Using VASP with PBEsol+U, we calculated the densities of states near the Fermi level of 8 crystals that contain ruthenium. The table summarizes the values. The structures used here come from an earlier relaxation with PBE. The mean atomic mass column follows from the chemical formula and does not depend on the calculations.

| crystal | structure | mean atomic mass (u) | DOS within 0.2 eV of the Fermi level (states/eV per atom) |
|---|---|---|---|
| SrCaRu2O6 | Fm-3m | 42.6 | 0.502 |
| BaSrRu2O6 | Fm-3m | 52.3 | 0.548 |
| SrRu2PbO6 | Fm-3m | 59.3 | 0.523 |
| TiRuPb2O6 | Pmm2 | 65.9 | 0.383 |
| Ru2SnPbO6 | P4/mmm | 62.4 | 0.565 |
| SrCaRu2O6 | P4/mmm | 42.6 | 0.481 |
| VRuO4 | Cmmm | 36.0 | 0.589 |
| V3RuO6 | R3m | 35.0 | 0.517 |

The mean atomic mass does not follow the density of states near the Fermi level in any clear way across this set. Although SrRu2PbO6 and V3RuO6 share almost the same density of states near the Fermi level (0.523 states/eV per atom against 0.517 states/eV per atom), the mean atomic mass of SrRu2PbO6 is 59.3 u and that of V3RuO6 is 35.0 u. Of the crystals in the table, VRuO4 has the highest density of states near the Fermi level, at 0.589 states/eV per atom, and TiRuPb2O6 has the lowest, at 0.383 states/eV per atom.

Whether all of these crystals can be made is not something these calculations can tell. Some of them are known only on paper.